For 14 crystals that contain vanadium, the table gives the mean nearest-neighbour distance and formation energy as we calculate them with PBEsol, using GPAW.

\begin{tabular}{lrr}
\hline
crystal & mean nearest-neighbour distance (Å) & formation energy (eV/atom) \\
\hline
VCr3B3C (Amm2) & 1.935 & -0.49 \\
V6As5P (P-62m) & 2.425 & -0.58 \\
VMnO4 (Cmmm) & 1.891 & -2.04 \\
TaVC2 (R-3m) & 2.134 & -0.55 \\
NbV2C (Cmcm) & 2.233 & -0.41 \\
V13Co3 (P4/mmm) & 2.514 & -0.12 \\
ZrHfV2Si4 (Pmmm) & 2.538 & -0.41 \\
VGa3 (Pm-3n) & 2.576 & 0.04 \\
ZrVSe4 (Pc) & 2.524 & -0.86 \\
V13Ni3 (P4/mmm) & 2.529 & -0.07 \\
HfTiVN3 (P3m1) & 2.122 & -1.60 \\
VCo3 (I4/mmm) & 2.464 & -0.15 \\
TiV2N (P4/nmm) & 2.111 & -0.97 \\
V2WC3 (P-62c) & 2.126 & -0.15 \\
\hline
\end{tabular}

The mean nearest-neighbour distance tends to rise with the formation energy: where the formation energy is higher, the mean nearest-neighbour distance is mostly larger too. V2WC3 and ZrVSe4 go against this tendency: V2WC3 has the higher formation energy (-0.15 eV/atom against -0.86 eV/atom), yet its mean nearest-neighbour distance is smaller, 2.126 Å against 2.524 Å. A second exception involves V13Co3 and ZrHfV2Si4: V13Co3 has the higher formation energy (-0.12 eV/atom against -0.41 eV/atom), yet its mean nearest-neighbour distance is smaller than that of ZrHfV2Si4 (2.514 Å against 2.538 Å). Of all entries, VGa3 shows the largest mean nearest-neighbour distance (2.576 Å) and VMnO4 the smallest mean nearest-neighbour distance (1.891 Å).